Lattice parameter c, volume per atom and density computed for crystals of space group R-3 that contain hydrogen

Below are the lattice parameter c, volume per atom and density of 8 crystals of space group R-3 that contain hydrogen. The calculations used PET-OMAD-S as implemented in UPET. The mean atomic mass was obtained from the formula and is not an output of the runs.

| crystal | mean atomic mass (u) | c (Å) | volume per atom (Å³) | density (g/cm³) |
|---|---|---|---|---|
| HfWH2O6 | 46.0 | 14.307 | 8.95 | 8.54 |
| WSnH2O6 | 40.1 | 14.188 | 8.87 | 7.50 |
| CdPtH6 | 39.2 | 11.948 | 9.04 | 7.20 |
| MoPbH2O6 | 40.1 | 14.473 | 9.40 | 7.09 |
| ZrWH2O6 | 37.3 | 14.416 | 9.05 | 6.84 |
| MoSnH2O6 | 31.3 | 14.138 | 8.82 | 5.88 |
| ZrMoH2O6 | 28.5 | 14.377 | 9.00 | 5.26 |
| Li3AlH6 | 5.4 | 9.403 | 8.53 | 1.05 |

Compared pair by pair, the crystal whose volume per atom is larger usually has the larger lattice parameter c too. The tendency does not hold for CdPtH6 and HfWH2O6. Although CdPtH6 has a larger volume per atom (9.04 Å³ against 8.95 Å³), its lattice parameter c of 11.948 Å is smaller than the 14.307 Å of HfWH2O6.

The volume per atom hardly separates CdPtH6 (9.04 Å³) from ZrWH2O6 (9.05 Å³). Their lattice parameters c, 11.948 Å and 14.416 Å, are clearly apart. The lattice parameter c ranges from 9.403 Å for Li3AlH6 to 14.473 Å for MoPbH2O6.